## Calculated shear modulus and heat capacity at 300 K of crystals that contain scandium

Here we summarize PET-OMAD-S calculations in UPET 0.3.1 of the shear modulus and heat capacity at 300 K for 16 crystals that contain scandium.

\begin{tabular}{lrr}
\hline
crystal & shear modulus (GPa) & isobaric heat capacity at 300 K (J/(K·mol of atoms)) \\
\hline
ScB2 (P6/mmm) & 181 & 16.49 \\
Sc3TiN4 (Pm-3m) & 186 & 18.55 \\
Sc3HfN4 (Pm-3m) & 177 & 18.85 \\
Sc2AlN3 (I4/mmm) & 166 & 18.92 \\
YScTa2O8 (P2) & 46 & 19.09 \\
Sc2GaCu3O6 (C2/m) & 49 & 19.74 \\
ScInO3 (P6\_3/mmc) & 62 & 19.83 \\
ScGaIn2N4 (R-3m) & 95 & 21.12 \\
Sc3InN (Pm-3m) & 81 & 22.04 \\
ScAl2 (cubic Laves) & 60 & 22.75 \\
ScTi3Ru4 (Im-3m) & 90 & 23.14 \\
LiScPd2 (P4/mmm) & 43 & 23.18 \\
Sc2SbP (P4/mmm) & 46 & 23.53 \\
MgSc (CsCl type) & 23 & 23.84 \\
Sc7Ti (P-6m2) & 31 & 23.87 \\
YScNi2Bi2 (P-4m2) & 54 & 24.26 \\
\hline
\end{tabular}

The shear modulus is highest for Sc3TiN4, with 186 GPa, and lowest for MgSc, with 23 GPa. On the whole, a higher heat capacity at 300 K goes with a lower shear modulus, but not in every case. Compare ScTi3Ru4 and YScTa2O8. The heat capacity at 300 K is higher for ScTi3Ru4 (23.14 J/(K·mol of atoms) against 19.09 J/(K·mol of atoms)), but the shear modulus of ScTi3Ru4 is higher (90 GPa against 46 GPa), contrary to the trend. YScNi2Bi2 and LiScPd2 also go against the tendency. The heat capacity at 300 K of YScNi2Bi2 is higher (24.26 J/(K·mol of atoms) against 23.18 J/(K·mol of atoms)), but its shear modulus (54 GPa) is higher than that of LiScPd2 (43 GPa).